## A survey of effective electron mass and volume per atom in crystals that contain germanium

Below, 10 crystals that contain germanium are compared by their effective electron mass and volume per atom, each calculated with PBE+D3(BJ) as implemented in GPAW.

| crystal | structure | electron mass (mₑ) | volume per atom (Å³) |
|---|---|---|---|
| Si3GeC2O4 | C2 | 0.6 | 11.185 |
| MgGeBr6 | R3 | 0.6 | 28.322 |
| GeSnS4 | P2/m | 0.5 | 20.882 |
| GeAsSe | Pnna | 0.4 | 24.928 |
| GeSe2 | Ibam | 0.4 | 27.858 |
| GeSn3SeS7 | P3m1 | 0.4 | 21.976 |
| GeSnSeS3 | P3m1 | 0.4 | 21.547 |
| GeP | C2/m | 0.3 | 19.726 |
| GeS2 | P4_2/nmc | 0.2 | 21.977 |
| Ge2AsP | Cm | 0.1 | 21.299 |

The volume per atom of GeSnSeS3, 21.547 Å³, is close to that of Ge2AsP, 21.299 Å³. Their effective electron mass values, however, are clearly apart (0.4 mₑ for GeSnSeS3 and 0.1 mₑ for Ge2AsP). For these crystals, the volume per atom and the effective electron mass appear to vary independently of each other.